Calculations with PBEsol in VASP were carried out for 16 hafnium-doped crystals that contain oxygen, and the resulting distance to the site's neighbours and substitution energy are tabulated below.

| crystal | crystal structure | defect | mean distance to neighbours (Å) | substitution energy (eV) |
|---|---|---|---|---|
| LaAlO3 | R-3c | Hf-doped, cell of 40 atoms | 2.6048 | 4.01 |
| YNbO4 | P2_1 | Hf-doped, cell of 24 atoms | 2.1505 | 0.46 |
| BaTi2As2O | P4/mmm | Hf-doped, cell of 24 atoms | 2.0714 | -0.04 |
| Ba2ZrTaO6 | Fm-3m | Hf-doped, cell of 40 atoms | 2.0929 | -0.27 |
| ZrTiO4 | P2/c | Hf-doped, cell of 24 atoms | 2.1848 | -0.27 |
| ZrO2 | P4_2/nmc | Hf-doped, cell of 24 atoms | 2.0568 | -0.29 |
| ZrNbO4 | P-4m2 | Hf-doped, cell of 24 atoms | 2.0531 | -0.29 |
| Ba2ZrO4 | I4/mmm | Hf-doped, cell of 35 atoms | 2.0794 | -0.47 |
| TiO2 | P3_121 | Hf-doped, cell of 27 atoms | 1.9343 | -0.75 |
| SrTiO3 | cubic perovskite | Hf-doped, cell of 35 atoms | 2.0324 | -0.79 |
| Mg2TiGeO6 | R3 | Hf-doped, cell of 40 atoms | 2.0679 | -0.89 |
| BaSr2Ti3O9 | P-3m1 | Hf-doped, cell of 30 atoms | 2.0438 | -0.95 |
| Ti3WO8 | Cmmm | Hf-doped, cell of 24 atoms | 2.0642 | -1.13 |
| ZnO | wurtzite | Hf-doped, cell of 36 atoms | 1.9682 | -2.62 |
| VBO3 | R-3c | Hf-doped, cell of 40 atoms | 2.0667 | -2.77 |
| ZrGe3O8 | Immm | Hf-doped, cell of 24 atoms | 2.0468 | -5.26 |

A tendency can be seen in the table: where the substitution energy is higher, the distance to the site's neighbours is usually larger too. If Hf-doped TiO2 is compared with Hf-doped VBO3, the tendency is seen to be reversed. The substitution energy of Hf-doped TiO2 (-0.75 eV) is higher than that of Hf-doped VBO3 (-2.77 eV), whereas its distance to the site's neighbours (1.9343 Å) is smaller than that of Hf-doped VBO3 (2.0667 Å). A second departure from the trend is seen for Hf-doped ZrNbO4 and Hf-doped Mg2TiGeO6. Here the higher substitution energy is held by Hf-doped ZrNbO4, at -0.29 eV as opposed to -0.89 eV, whereas its distance to the site's neighbours of 2.0531 Å is smaller than the value of 2.0679 Å calculated for Hf-doped Mg2TiGeO6. The distance to the site's neighbours ranges from 1.9343 Å for Hf-doped TiO2 to 2.6048 Å for Hf-doped LaAlO3. Each defect is neutral, and its energy is calculated for atoms exchanged with the pure elements.